# Table of Debye temperature, bulk modulus and mean nearest-neighbour distance: crystals of space group Pmm2 that contain phosphorus

For 11 crystals of space group Pmm2 that contain phosphorus, the Debye temperature, bulk modulus and mean nearest-neighbour distance were calculated with PBEsol, using VASP 6.6.1. The values are collected below. Calculations of this kind do not show whether all of these crystals can be made. Some of them exist only on paper.

| crystal | elastic Debye temperature (K) | bulk modulus (GPa) | mean nearest-neighbour distance (Å) |
|---|---|---|---|
| In2AsP | 261 | 60 | 2.581 |
| TaNbP2 | 503 | 211 | 2.514 |
| AlIn5As2P4 | 295 | 66 | 2.498 |
| AlGaBiP | 262 | 58 | 2.491 |
| Al2In2SbAsP2 | 304 | 65 | 2.487 |
| GaTlAsP | 256 | 62 | 2.466 |
| Al2SbP | 365 | 66 | 2.461 |
| GaIn3P4 | 320 | 70 | 2.452 |
| Ga3InSbAs2P | 300 | 64 | 2.445 |
| In4SbP2N | 257 | 66 | 2.394 |
| Al3BAsP3 | 525 | 94 | 2.265 |

Of the crystals in the table, TaNbP2 has the highest bulk modulus, 211 GPa, and AlGaBiP the lowest, 58 GPa. Sorting by bulk modulus roughly sorts by Debye temperature as well, in the same direction. In4SbP2N and Ga3InSbAs2P go the other way. Although the bulk modulus of In4SbP2N is higher (66 GPa versus 64 GPa), its Debye temperature of 257 K is lower than the 300 K found for Ga3InSbAs2P.